Calculated transverse speed of sound and elastic constant C33 of crystals that contain sulfur

This report covers 6 crystals that contain sulfur. Their transverse speed of sound and elastic constant C33 were obtained from PBE calculations carried out in CP2K and are given in the following table.

```
crystal  structure  transverse speed of sound (km/s)  C33 (GPa)
NaYS2         R-3m                               3.1      68.10
LiYS2         R-3m                               3.0      72.58
LiSbS2       P-3m1                               2.4      75.18
SnPb3S4     P4/mmm                               2.1     121.90
MnZnSO        P3m1                               2.6     136.15
WS3         P6/mmm                               3.2     204.08
```

At the upper end of the range, WS3 reaches a transverse speed of sound of 3.2 km/s. At the lower end stands SnPb3S4, with 2.1 km/s. No clear relation between transverse speed of sound and elastic constant C33 is apparent in this table.